Calculated net spin moment per atom and degree of spin polarisation near the Fermi level of crystals of space group P4mm

The table lists the net spin moment per atom and degree of spin polarisation near the Fermi level of 15 crystals of space group P4mm, all calculated with LDA in FLEUR. The geometries used here came from an earlier relaxation with PBEsol.

```json
[
  {"crystal": "Al3CoNiRh", "net moment per atom (μB)": 0.0, "degree of spin polarisation (%)": 4},
  {"crystal": "CrInFeCu", "net moment per atom (μB)": 1.1, "degree of spin polarisation (%)": 7},
  {"crystal": "Al2CoCu", "net moment per atom (μB)": 0.1, "degree of spin polarisation (%)": 9},
  {"crystal": "MnFeNiPt", "net moment per atom (μB)": 1.7, "degree of spin polarisation (%)": 10},
  {"crystal": "MnFeCo3Pt3", "net moment per atom (μB)": 1.3, "degree of spin polarisation (%)": 14},
  {"crystal": "MnFeCo3Ni3", "net moment per atom (μB)": 1.1, "degree of spin polarisation (%)": 17},
  {"crystal": "Al2CoAg", "net moment per atom (μB)": 0.1, "degree of spin polarisation (%)": 22},
  {"crystal": "CrFeNiCu", "net moment per atom (μB)": 0.6, "degree of spin polarisation (%)": 24},
  {"crystal": "MnFePdPt", "net moment per atom (μB)": 1.8, "degree of spin polarisation (%)": 27},
  {"crystal": "Fe3NiPtIr", "net moment per atom (μB)": 1.6, "degree of spin polarisation (%)": 27},
  {"crystal": "Co3Pd3Sb2", "net moment per atom (μB)": 0.2, "degree of spin polarisation (%)": 37},
  {"crystal": "CrInCuRu", "net moment per atom (μB)": 0.7, "degree of spin polarisation (%)": 42},
  {"crystal": "Co3Cu3Pt2", "net moment per atom (μB)": 0.7, "degree of spin polarisation (%)": 52},
  {"crystal": "Fe3CoNiPt", "net moment per atom (μB)": 1.8, "degree of spin polarisation (%)": 69},
  {"crystal": "Ce2AsICl2", "net moment per atom (μB)": 0.3, "degree of spin polarisation (%)": 97}
]
```

The degree of spin polarisation near the Fermi level ranged from 4 % for Al3CoNiRh to 97 % for Ce2AsICl2. In this set of crystals, the degree of spin polarisation near the Fermi level gave no clear indication of the net spin moment per atom. Splitting the table into the 3 crystals that contain aluminium and the rest gave mean degrees of spin polarisation near the Fermi level of 12 % and 35 %.

These calculations did not establish that all of the crystals can be made. Some of them have been described only on paper.